For 11 crystals that contain tin, the density of states near the Fermi level and mean nearest-neighbour distance were calculated with PBE+D3(BJ), using GPAW. The results are collected in the table that follows.

| crystal | DOS within 0.2 eV of the Fermi level (states/eV per atom) | mean nearest-neighbour distance (Å) |
|---|---|---|
| TiSnTe4 (P3m1) | 0.57 | 2.8515 |
| HfSnTe2Se2 (Pm) | 0.26 | 2.7448 |
| ZrSnSe2S2 (P3m1) | 0.35 | 2.6158 |
| SnP (rock salt) | 0.32 | 2.7564 |
| ZrSnSe2S2 (P2/m) | 0.19 | 2.6187 |
| SnTeSe (P6_3mc) | 0.58 | 2.9205 |
| ZrSnSe4 (C2/m) | 0.24 | 2.6970 |
| TaSnSe4 (P-3m1) | 0.34 | 2.6753 |
| CoSnH3 (Cmcm) | 0.40 | 1.4842 |
| SiSnTe2S2 (Pm) | 0.37 | 2.5158 |
| WSnSe2S2 (P-6m2) | 0.29 | 2.6062 |

Within this set, mean nearest-neighbour distance and density of states near the Fermi level vary without an evident link. Among these crystals, SnTeSe has the highest density of states near the Fermi level, at 0.58 states/eV per atom, and ZrSnSe2S2 (P2/m) the lowest, at 0.19 states/eV per atom.